**A computational survey of maximum shift of a host atom and maximum gap near the Fermi level in point defects in crystals that contain antimony**

The maximum shift of a host atom and maximum gap near the Fermi level of 9 point defects in crystals that contain antimony were determined by r2SCAN calculations in VASP 6.6.1 and are presented below.

```
crystal      crystal structure                                            defect  max. shift of a host atom (Å)  max. gap near the Fermi level (eV)
Sr6BiSbN2                Fm-3m                       N vacancy, cell of 29 atoms                           0.15                                 0.5
Ga6SbAs5                  P31m        As vacancy (site 1 of 2), cell of 35 atoms                           0.44                                 0.3
Al3Sb2P                   Imm2                      Sb vacancy, cell of 29 atoms                           0.68                                 0.8
CoSbS                    P2_13                Sb-on-S antisite, cell of 24 atoms                           0.14                                 0.4
AlInSbP                   P3m1                      Sb vacancy, cell of 35 atoms                           0.61                                 0.6
ScNiSb            half-Heusler                      Sc vacancy, cell of 23 atoms                           0.05                                 0.4
NaSbO2                    C2/c                      Sb vacancy, cell of 31 atoms                           1.24                                 2.4
AlGaInSb3                   Cm        In vacancy (site 2 of 2), cell of 23 atoms                           0.36                                 0.5
Al12Sb2AsP9                 Cm  P-on-Al antisite (site 8 of 8), cell of 24 atoms                           0.14                                 0.2
```

With some exceptions, the crystals with a larger maximum shift of a host atom also show a larger maximum gap near the Fermi level. One departure from the trend concerns the As vacancy in Ga6SbAs5 and the N vacancy in Sr6BiSbN2: the maximum shift of a host atom of the As vacancy in Ga6SbAs5 is larger (0.44 Å versus 0.15 Å), yet its maximum gap near the Fermi level (0.3 eV) is smaller than that of the N vacancy in Sr6BiSbN2 (0.5 eV).